Change in volume per atom and distance to the site's neighbours across carbon-doped crystals

SevenNet-l3i5 calculations in SevenNet 0.13.0 gave the change in volume per atom and distance to the site's neighbours listed here for 15 carbon-doped crystals.

| crystal | crystal structure | defect | change in volume (%) | mean distance to neighbours (Å) |
|---|---|---|---|---|
| HfTi4N5 | R-3m | C-doped, cell of 40 atoms | 0.28 | 2.1404 |
| Cu3NF3 | Pm-3m | C-doped, cell of 28 atoms | -0.45 | 2.0612 |
| Zr2Hf3N5 | R-3m | C-doped, cell of 30 atoms | 0.56 | 2.2611 |
| NbO | Pm-3m | C-doped, cell of 24 atoms | 0.80 | 2.1118 |
| Na2BrN | P-6m2 | C-doped, cell of 32 atoms | 4.17 | 1.2057 |
| YSc2InN4 | P4/mmm | C-doped, cell of 32 atoms | 0.26 | 2.3333 |
| Si2Ge3Sn | I-4m2 | C-doped, +1% biaxial strain in the (001) plane, cell of 30 atoms | -2.70 | 2.1403 |
| TiN | rock salt | C-doped, cell of 32 atoms | 0.52 | 2.1311 |
| ScGaN2 | R-3m | C-doped, cell of 28 atoms | 0.46 | 2.1914 |
| Al2InN3 | P3m1 | C-doped, cell of 36 atoms | 0.07 | 2.0496 |
| Nb4N5 | I4/m | C-doped, cell of 36 atoms | 0.25 | 2.1630 |
| SiGe | Imm2 | C-doped, −1.2% biaxial strain in the (110) plane, cell of 32 atoms | -2.27 | 1.9754 |
| ZrHfN2 | P4/mmm | C-doped, +1% biaxial strain in the (001) plane, cell of 32 atoms | 0.21 | 2.2686 |
| MgCu2O3 | Pmmn | C-doped, cell of 48 atoms | -0.36 | 1.9636 |
| MgGeN2 | Pna2_1 | C-doped, cell of 32 atoms | 0.72 | 2.0336 |

The distance to the site's neighbours says little about the change in volume per atom in this set of crystals. Of all entries, C-doped YSc2InN4 has the largest distance to the site's neighbours (2.3333 Å) and C-doped Na2BrN the smallest distance to the site's neighbours (1.2057 Å).